Computed volume per atom and density for a set of crystals with the fcc structure

The table below lists the volume per atom and density of 11 crystals with the fcc structure. All values were calculated with PBE+SOC in VASP 6.6.1.

| crystal | volume per atom (Å³) | density (g/cm³) |
|---|---|---|
| Re | 15.0 | 20.60 |
| Al | 16.5 | 2.71 |
| Bi | 32.7 | 10.62 |
| Ru | 13.8 | 12.13 |
| Au | 17.8 | 18.38 |
| Pd | 15.3 | 11.54 |
| Cr | 11.8 | 7.29 |
| Cs | 116.6 | 1.89 |
| Sb | 27.5 | 7.35 |
| Ni | 10.9 | 8.95 |
| Ta | 18.8 | 15.98 |

Of the crystals in the table, Re has the highest density, 20.60 g/cm³, and Cs has the lowest, 1.89 g/cm³. We find no clear connection between density and volume per atom among these crystals. In units of g/cm³, the density is 1.6605 times the mean atomic mass in u divided by the volume per atom in Å³. In words, it is simply mass per atom over volume per atom.